### Values of band gap and onset of strong absorption for crystals that contain oxygen

We calculated the band gap and onset of strong absorption of 9 crystals that contain oxygen with LAK, using VASP, and collected the results in this table.

```
crystal	band gap (eV)	onset of absorption above 10 per μm (eV)
SiO2 (P3_221)	6.5	8.406
SrTiO3 (cubic perovskite)	2.4	3.213
TeO2 (P4_12_12)	3.6	3.932
TiO2 (I4_1/amd)	2.7	3.354
Mg4Se3O (Pm-3m)	2.2	4.058
ZnGeO3 (R3c)	2.5	4.410
W3MoO12 (I4mm)	0.8	2.155
ZnSiO3 (R3c)	4.6	6.313
Mg4SeO3 (Pm-3m)	4.2	5.340
```

SiO2 comes out on top for onset of strong absorption with 8.406 eV, while W3MoO12 sits at the bottom with 2.155 eV. In most cases, the crystals with a larger band gap also show a higher onset of strong absorption. Compare TeO2 with ZnGeO3. Although the band gap of TeO2 is larger (3.6 eV against 2.5 eV), its onset of strong absorption is lower, at 3.932 eV against 4.410 eV.